**Point defects in crystals that contain germanium, calculated distance to the site's neighbours and change in volume per atom**

Unnamed-code calculations with PBEsol gave the distance to the site's neighbours and change in volume per atom of the 9 point defects in crystals that contain germanium set out in the table.

| crystal | crystal structure | defect | mean distance to neighbours (Å) | change in volume (%) |
|---|---|---|---|---|
| Si3GeSn4 | R3m | 25% In, +1% biaxial strain in the (0001) plane | 2.7945 | 2.0 |
| Si3Ge4Sn | I2_12_12_1 | In-doped, cell of 32 atoms | 2.5880 | 1.7 |
| Cr3Ge | Pm-3n | 16.7% V | 2.6491 | 1.6 |
| Pt8Si5Ge3 | Cm | 6.67% As | 2.6803 | 0.7 |
| HfGeSe | P4/nmm | Br-doped, cell of 48 atoms | 2.8622 | 0.3 |
| CdAg2GeTe2Se2 | C2 | Zn-doped, cell of 32 atoms | 2.5591 | 0.1 |
| Ga4GeSb2Se | I-42m | S-doped, cell of 40 atoms | 2.4833 | −1.0 |
| Mg2TiGeO6 | R3 | Si-doped, cell of 40 atoms | 1.8226 | −1.2 |
| Si9GeSnC | Cm | 11.1% Co | 2.2883 | −14.2 |

Of the crystals listed, Br-doped HfGeSe has the largest distance to the site's neighbours, at 2.8622 Å, whilst Si-doped Mg2TiGeO6 has the smallest, at 1.8226 Å. On the whole, crystals with a larger change in volume per atom also have a larger distance to the site's neighbours. The tendency is not without exceptions. Compare In-doped Si3Ge4Sn and Br-doped HfGeSe. Although In-doped Si3Ge4Sn has the larger change in volume per atom (1.7 %, with 0.3 % for Br-doped HfGeSe), its distance to the site's neighbours is smaller, at 2.5880 Å against 2.8622 Å.